Calculated elastic constant C33, Young's modulus and transverse speed of sound for crystals of three elements

Below, the table shows the elastic constant C33, Young's modulus and transverse speed of sound of 12 crystals of three elements, as we calculate them with SevenNet-0 in SevenNet.

```
crystal,structure,C33 (GPa),Young's modulus (GPa),transverse speed of sound (km/s)
ZrMo3N4,P-3m1,775,309.90,3.683
Zr2Hf3N5,R-3m,363,256.00,2.949
ScFeO3,R3c,218,178.82,3.926
TaNbC2,P4/mmm,612,350.84,3.505
CoNiP2,P-3m1,234,106.23,2.453
Al3P2N,P3m1,217,99.31,3.809
TiReGe,P-62m,208,103.92,1.806
LiAgF2,P4/mmm,90,28.71,1.484
LiI3O8,P-4,32,22.81,1.396
Sc3GaN4,P4/mmm,366,316.10,5.047
Sc3InN4,R-3m,300,227.00,4.046
SnPb2S3,P-3m1,65,56.19,1.800
```

Sc3GaN4 has the highest transverse speed of sound in the table (5.047 km/s), and LiI3O8 has the lowest transverse speed of sound (1.396 km/s). The Young's modulus and the transverse speed of sound mostly rise together: a higher Young's modulus usually comes with a higher transverse speed of sound. Compared with Sc3InN4, TaNbC2 goes against the trend. It has a higher Young's modulus, 350.84 GPa instead of 227.00 GPa, and still its transverse speed of sound of 3.505 km/s is lower than the 4.046 km/s of Sc3InN4. The same happens with Zr2Hf3N5 and Al3P2N. Zr2Hf3N5 has the higher Young's modulus, at 256.00 GPa compared with 99.31 GPa for Al3P2N, but its transverse speed of sound is lower, at 2.949 km/s against 3.809 km/s. If we split the table, the 3 crystals that contain scandium reach a mean transverse speed of sound of 4.340 km/s, and the rest reach 2.543 km/s.